Computed mean nearest-neighbour distance and work function of selected films that contain titanium

For 13 films that contain titanium, mean nearest-neighbour distance and work function were computed at the LDA level using VASP 6.6.1 and are summarized in the table.

```
crystal         crystal structure                     film  mean nearest-neighbour distance (Å)  work function (eV)
Ti4SO7(110)                     –   13 Å, S at the surface                                1.931                5.99
Ti2CN(11-20)                 R-3m                    7.5 Å                                2.029                3.94
TiN(001)                rock salt                   10.4 Å                                2.044                3.22
ZrTiN2(11-20)                R-3m                    4.6 Å                                2.088                3.38
HfTiC2(11-20)                R-3m                    9.4 Å                                2.103                3.92
HfTiN2(110)                P4/mmm                    6.5 Å                                2.107                2.76
TiVCo2Si2(010)             P2_1/m                    3.6 Å                                2.268                4.80
TiSi2(010)                   Fddd                    4.1 Å                                2.446                4.66
TiMoSi2(010)               P2_1/m                    7.9 Å                                2.446                4.78
TiTaNbMo3(010)               Cmm2                    6.8 Å                                2.675                4.93
TiAl2(001)                      –  12 Å, Al at the surface                                2.685                4.48
TiTaAl4(100)                 P2/m                    6.0 Å                                2.695                4.41
Ti2Ag(001)                      –  12 Å, Ti at the surface                                2.788                4.27
```

The largest work function is found for Ti4SO7(110), the smallest work function for HfTiN2(110). Mean nearest-neighbour distance and work function show no systematic correlation here.